The band gap and surface energy of films that contain tin

We calculated the band gap and surface energy of 15 films that contain tin with r2SCAN, using VASP 6.6.1, and collect the results here.

```
crystal            crystal structure    film  band gap (eV)  surface energy (J/m²)
GeSnSe2(110)                  Cmc2_1  12.5 Å            1.3                    0.1
Cs2SnCl6(110)                  Fm-3m   7.3 Å            3.5                    0.1
InSnBi(100)                     I4mm   7.2 Å            0.0                    0.2
TiSnS4(110)                     Imma  10.0 Å            1.2                    0.3
HfSnS4(110)                     Imma   7.8 Å            1.2                    0.5
SnPb4Te5(11-20)                 R-3m   6.8 Å            0.0                    0.5
SnPb2Te2Se(11-20)              P-3m1   6.6 Å            0.0                    0.5
NaSnP(11-20)                  P6_3mc   5.9 Å            1.2                    0.6
SnC(11-20)                      R-3m   5.3 Å            0.0                    0.6
NiPdSn4(101)                  P4/mmm   3.7 Å            0.0                    0.7
Ag3Sn(0001)                 P6_3/mmc   7.1 Å            0.0                    0.7
CuAg2Sn(010)                  P2_1/m   4.5 Å            0.0                    0.8
GeSnO4(001)                   I4_1/a   5.4 Å            2.0                    0.8
HfSnO4(100)                     Cmmm  13.5 Å            2.0                    1.2
SnO2(100)                     rutile   4.8 Å            2.3                    1.5
```

The mean surface energy is 1.2 J/m² for the 3 crystals that contain oxygen and 0.5 J/m² for all others. The surface energy and the band gap do not show any clear connection across these crystals.